Crystals of four elements: elastic constant C33 and elastic constant C11

Here we turn to 17 crystals of four elements. Their elastic constant C33 and elastic constant C11, as calculated with MACE-MPA-0 in MACE 0.3.16, are listed in the table that follows.

| crystal | structure | C33 (GPa) | C11 (GPa) |
|---|---|---|---|
| Nb2VCN2 | I4mm | 367 | 443.07 |
| Al4NiPtRu2 | P4/mmm | 320 | 319.43 |
| La2MgGeO6 | P4/mmm | 314 | 298.08 |
| Sr2HfSnO6 | P4/m | 304 | 240.26 |
| Ba4Zr5PbO15 | P4/mmm | 286 | 286.46 |
| FeCoNiPt | P4mm | 265 | 136.78 |
| Ta5NbFe2S12 | P321 | 219 | 215.62 |
| AlGaPN | P3m1 | 206 | 144.80 |
| CdFe4P4S | I4/mmm | 169 | 67.92 |
| NaLu2AgO4 | I-4m2 | 130 | 218.23 |
| NiCuAgSn | R3m | 114 | 165.31 |
| BaSrCd4As4 | P-3m1 | 72 | 91.91 |
| MgZnCdTe3 | P3m1 | 69 | 59.40 |
| BaCa3Sb2O | I4mm | 62 | 78.61 |
| Zn2AlCuTe4 | I-42m | 61 | 63.83 |
| Na4OsSN2 | P4/mmm | 56 | 148.37 |
| K2TiSb2S6 | P-3 | 44 | 66.64 |

On the whole, crystals with a higher elastic constant C33 also tend to have a higher elastic constant C11, although the trend is not without exceptions. The tendency does not hold for CdFe4P4S and Na4OsSN2. With a higher elastic constant C33 (169 GPa against 56 GPa), CdFe4P4S still has a lower elastic constant C11 (67.92 GPa against 148.37 GPa). The elastic constant C11 is highest for Nb2VCN2, where it reaches 443.07 GPa, and lowest for MgZnCdTe3, where it comes to 59.40 GPa.